Crystals of space group P4/mmm that contain carbon compared by product of resistivity and mean free path and elastic constant C12

Using the unnamed code at the PBEsol level, the product of resistivity and mean free path and elastic constant C12 were obtained for 10 crystals of space group P4/mmm that contain carbon. They are listed below.

| crystal | resistivity × mean free path (×10⁻¹⁶ Ω m²) | C12 (GPa) |
|---|---|---|
| HfTiPC | 11.65 | 139.04 |
| ZrTaC2 | 9.81 | 199.09 |
| TiVC2 | 9.28 | 191.65 |
| ZrHfAsC | 12.38 | 147.72 |
| TiNbC2 | 9.62 | 196.62 |
| HfTaC2 | 9.77 | 197.93 |
| HfTiCO | 8.14 | 231.90 |
| ZrVC2 | 10.45 | 171.41 |
| TiTaC2 | 9.29 | 208.27 |
| ZrHfC2 | 29.83 | 148.43 |

The extremes of elastic constant C12 are HfTiCO with 231.90 GPa and HfTiPC with 139.04 GPa. Crystals with a larger product of resistivity and mean free path mostly have a lower elastic constant C12.

ZrTaC2 and TiVC2 go against this: ZrTaC2 has the larger product of resistivity and mean free path (9.81 ×10⁻¹⁶ Ω m² against 9.28 ×10⁻¹⁶ Ω m²), yet its elastic constant C12 is higher (199.09 GPa against 191.65 GPa). Averaged over the 4 crystals that contain zirconium, the elastic constant C12 is 166.66 GPa, against 194.24 GPa for the rest. Along TiVC2 191.65 GPa, TiNbC2 196.62 GPa, TiTaC2 208.27 GPa, where one element moves down its group, the elastic constant C12 rises throughout.